We used VASP with PBE+D3(BJ) to calculate the defect formation energy and gap between filled and empty levels of 10 point defects in crystals that contain tin, and the table summarizes what came out.

| crystal | crystal structure | defect | defect formation energy (eV) | gap between filled and empty levels (eV) |
|---|---|---|---|---|
| HfSnSe2S2 | Pm | Hf interstitial, cell of 25 atoms | -3.065 | 0.000 |
| ZrHfSnS6 | P3m1 | Sn interstitial, cell of 37 atoms | 0.863 | 0.000 |
| PtSn3Se8 | P2/m | Li interstitial, cell of 25 atoms | -1.467 | 0.000 |
| ZrSnSe4 | P-3m1 | Sn-on-Zr antisite, cell of 24 atoms | 3.402 | 0.000 |
| HfSnSe3S | P3m1 | Sn-on-Se antisite (site 2 of 3), cell of 24 atoms | 2.566 | 0.000 |
| SnS2 | P6_3mc | S interstitial, cell of 25 atoms | 2.377 | 0.136 |
| Sn4Se3S5 | Pm | Se vacancy (site 2 of 3), cell of 23 atoms | 1.272 | 0.144 |
| TiSnS4 | P-3m1 | S-on-Sn antisite, −1.2% biaxial strain in the (0001) plane, cell of 24 atoms | 2.325 | 0.235 |
| Zr2TiSnN4Cl4 | Fmm2 | Zr interstitial, cell of 37 atoms | -1.513 | 0.629 |
| PtSn3S8 | C2/m | S vacancy (site 3 of 4), cell of 23 atoms | 1.680 | 1.168 |

No consistent trend links the defect formation energy to the gap between filled and empty levels in these data. The defect formation energy is highest for the Sn-on-Zr antisite in ZrSnSe4 (3.402 eV) and lowest for the Hf interstitial in HfSnSe2S2 (-3.065 eV). All defects are taken as neutral, with energies referred to atoms exchanged with the pure elements.